Here we compare 10 crystals that contain caesium. For each one the table gives the density and band gap. The values come from PBEsol calculations in GPAW 26.7.0.

```
crystal	structure	density (g/cm³)	band gap (eV)
Cs2InBiF6	Fm-3m	5.2	1.8
CsGa7	R-3m	5.6	0.0
Cs2Pb2BrCl5	Cmmm	4.3	1.8
Cs2SiSe3	C2/m	4.1	2.1
CsAgCl2	P4/mmm	4.2	1.4
CsRbPdBr3Cl3	C2	4.2	0.5
CsCdBr2Cl	P4/mmm	4.7	0.9
CsCo2As2	I4/mmm	6.4	0.0
Cs2HfTiBr6	P-3m1	5.3	0.0
Cs2AgBiCl6	Fm-3m	4.4	1.5
```

The table shows a trend. The density is usually lower in crystals whose band gap is larger. An exception is Cs2InBiF6 against CsRbPdBr3Cl3. Its band gap is larger (1.8 eV against 0.5 eV), yet its density is higher (5.2 g/cm³ against 4.2 g/cm³). As a rule, PBEsol underestimates band gaps compared with measurement.